Crystals that contain antimony: elastic constant C33, formation energy and transverse speed of sound

This table lists elastic constant C33, formation energy and transverse speed of sound for 12 crystals that contain antimony, all calculated with PET-OMat-S in UPET.

| crystal | C33 (GPa) | formation energy (eV/atom) | transverse speed of sound (km/s) |
|---|---|---|---|
| LiCdSb (P6_3mc) | 40 | -0.34 | 1.7 |
| Al6Sb3As2P (P3m1) | 118 | -0.28 | 2.9 |
| Ga4SbAs2P (R3m) | 116 | -0.26 | 2.7 |
| FePd6Sb (P4/mmm) | 193 | -0.24 | 2.2 |
| TiCrSb2 (P-3m1) | 86 | -0.16 | 2.5 |
| In5Sb3As2 (R3m) | 78 | -0.14 | 1.9 |
| AlGa2In2Sb5 (I-4m2) | 60 | -0.12 | 2.1 |
| GaIn2Sb3 (P3m1) | 74 | -0.10 | 1.9 |
| Ga3BiSbP (P3m1) | 95 | -0.08 | 2.1 |
| Ru4SbP (P4mm) | 359 | 0.02 | 2.4 |
| In2SbP (R-3m) | 66 | 0.02 | 1.7 |
| Cr2BiSb (P-6m2) | 92 | 0.27 | 2.1 |

The highest elastic constant C33 in the table belongs to Ru4SbP, at 359 GPa, and the lowest to LiCdSb, at 40 GPa. There's a general trend here: the higher the elastic constant C33, the higher the transverse speed of sound, more or less. One exception is In5Sb3As2 against AlGa2In2Sb5: In5Sb3As2 has the higher elastic constant C33 (78 GPa versus 60 GPa), but its transverse speed of sound is lower, 1.9 km/s versus 2.1 km/s.